**Films that contain aluminium: band gap, electron affinity and ionisation energy**

For 15 films that contain aluminium, band gap, electron affinity and ionisation energy were calculated with HSEsol in VASP, and the table gives the results. Structures come from an earlier relaxation with PBEsol.

| crystal | crystal structure | film | band gap (eV) | electron affinity (eV) | ionisation energy (eV) |
|---|---|---|---|---|---|
| Y2ScAlN4(010) | C2/m | 4.9 Å | 1.35 | 2.36 | 3.71 |
| ScAlN2(110) | P4/mmm | 8.6 Å | 2.55 | 1.77 | 4.32 |
| AlGa2SbAs2(010) | Imm2 | 10.3 Å | 1.07 | 4.15 | 5.22 |
| AlN(110) | rock salt | 7.2 Å | 1.91 | 3.42 | 5.33 |
| Al2SbP(11-20) | P3m1 | 6.1 Å | 1.08 | 4.46 | 5.55 |
| AlGaInAs3(11-20) | P3m1 | 6.2 Å | 0.87 | 4.70 | 5.57 |
| AlSb(110) | zinc blende | 4.4 Å | 2.03 | 3.62 | 5.65 |
| AlIn2AsP2(11-20) | P3m1 | 8.2 Å | 1.85 | 3.88 | 5.73 |
| Al2PN(11-20) | P3m1 | 6.9 Å | 2.36 | 3.46 | 5.82 |
| Al2InAsP2(11-20) | P3m1 | 8.0 Å | 1.92 | 4.04 | 5.95 |
| AlInP2(11-20) | R3m | 8.0 Å | 2.05 | 3.95 | 6.00 |
| Al2InP3(11-20) | P3m1 | 5.9 Å | 1.20 | 4.85 | 6.05 |
| AlGaPN(11-20) | P3m1 | 3.5 Å | 3.31 | 2.97 | 6.29 |
| Al5As2P3(100) | Imm2 | 3.9 Å | 2.82 | 3.58 | 6.40 |
| Y2ScAlO6(11-20) | – | 8 Å, O at the surface | 5.17 | 1.99 | 7.17 |

As a rule, though not in every case, the crystals with a larger band gap have a smaller electron affinity. The tendency fails for AlInP2(11-20) and Y2ScAlN4(010): band gap 2.05 eV against 1.35 eV, electron affinity 3.95 eV against 2.36 eV. The crystal with the larger band gap, AlInP2(11-20), has the larger electron affinity. For the 3 crystals that contain scandium, the band gap averages 3.02 eV. The remaining crystals average 1.87 eV. Band gap ranges from 0.87 eV for AlGaInAs3(11-20) to 5.17 eV for Y2ScAlO6(11-20).